**Calculated minimum direct gaps of crystals with the wurtzite structure**

The minimum direct gaps of 9 crystals with the wurtzite structure were calculated with revPBE in GPAW 26.7.0 and are listed below. All structures were first relaxed with PBEsol. Unlike the other columns, the mean atomic mass is not a result of the calculations but of the formula.

| crystal | mean atomic mass (u) | minimum direct gap (eV) |
|---|---|---|
| MgS | 28 | 3.511 |
| CdTe | 120 | 0.915 |
| MgTe | 76 | 2.492 |
| BN | 12 | 8.351 |
| ZnS | 49 | 2.389 |
| BAs | 43 | 2.308 |
| CdS | 72 | 1.349 |
| ZnTe | 96 | 1.487 |
| AlN | 20 | 4.207 |

The mean atomic mass tends to be lower where the minimum direct gap is larger. MgTe and BAs go against this. MgTe has the larger minimum direct gap (2.492 eV against 2.308 eV), yet its mean atomic mass is higher: 76 u against 43 u. Range of the minimum direct gap: from 0.915 eV for CdTe to 8.351 eV for BN.